The table below lists the gap between filled and empty levels and maximum atomic spin moment of 7 point defects in crystals that contain fluorine, all calculated with PW91 in SIESTA. Before these calculations, all structures were relaxed with PBEsol.

| crystal | crystal structure | defect | gap between filled and empty levels (eV) | max. spin moment of an atom (μB) |
|---|---|---|---|---|
| LiF | wurtzite | O-doped, cell of 36 atoms | 1.0 | 0.85 |
| CoF2 | P4_2/mnm | Li interstitial, −1.6% biaxial strain in the (001) plane, cell of 25 atoms | 0.0 | 2.62 |
| KSrCO3F | P-6m2 | N-doped, cell of 42 atoms | 1.3 | 0.76 |
| CaF2 | Pnma | Ca vacancy, cell of 23 atoms | 0.0 | 0.34 |
| SrCaF4 | P4/mmm | Sr vacancy, cell of 47 atoms | 0.0 | 0.17 |
| Cs2PtF6 | Fm-3m | F vacancy, cell of 35 atoms | 1.1 | 0.65 |
| VF2 | P4_2/mnm | C-doped, +0.5% biaxial strain in the (001) plane, cell of 24 atoms | 0.0 | 2.67 |

At one end of the range lies C-doped VF2, with a maximum atomic spin moment of 2.67 μB. At the other lies the Sr vacancy in SrCaF4, with 0.17 μB. As far as this table shows, the maximum atomic spin moment cannot be told from the gap between filled and empty levels.